Reading a table of crystals that contain carbon: volume per atom and Fermi velocity

Consider the following 10 crystals that contain carbon. Their volume per atom and Fermi velocity were calculated using VASP at the r2SCAN+rVV10 level, and the results are given in the table.

```
crystal,volume per atom (Å³),mean Fermi velocity (×10⁵ m/s)
CO (zinc blende),10.117,4.343
MoC (WC type),10.318,5.824
NbVBC (R3m),10.504,3.921
W2SiC (R-3m),12.583,5.281
NbSiC2 (R3m),12.697,3.245
HfSiC2 (P-6m2),12.996,5.051
LaC2 (I4/mmm),16.929,7.631
HfSiSnC (R3m),17.177,3.624
NbSnPbC (R3m),22.552,6.856
Y2C (R-3m),22.949,2.260
```

The largest volume per atom in the table belongs to Y2C, at 22.949 Å³, and the smallest to CO, at 10.117 Å³. In this table there is no clear relation between the volume per atom and the Fermi velocity. The volume per atom hardly distinguishes NbSnPbC (22.552 Å³) from Y2C (22.949 Å³), yet their Fermi velocities differ markedly, at 6.856 ×10⁵ m/s and 2.260 ×10⁵ m/s.